The table below lists the elastic constant C11 and elastic constant C44 of 9 crystals of three elements, which I calculated with PET-OMat-S in UPET.

```
crystal,structure,C11 (GPa),C44 (GPa)
Li18Si3Pb5,P3m1,54.65,14
Ge2SnPb,R3m,74.87,20
YZn3C2,P6/mmm,158.54,24
Ta2InMo,Heusler,145.90,32
In3Co2Ni,P-3m1,188.65,34
Zr2HfIn,Heusler,90.56,51
Zn2NiO3,P-3m1,274.56,59
TiCo8W3,P3m1,389.68,77
Mn3Co3Pt2,P4mm,205.70,101
```

Where the elastic constant C11 is higher, the elastic constant C44 is mostly higher as well. I would point to YZn3C2 and Zr2HfIn as a case that goes against this. Although YZn3C2 has the higher elastic constant C11 (158.54 GPa, compared with 90.56 GPa), its elastic constant C44 (24 GPa) is lower than that of Zr2HfIn (51 GPa).

I find the highest elastic constant C44 for Mn3Co3Pt2, at 101 GPa, and the lowest for Li18Si3Pb5, at 14 GPa. The mean elastic constant C44 is 71 GPa for the 3 crystals that contain cobalt and 33 GPa for all others.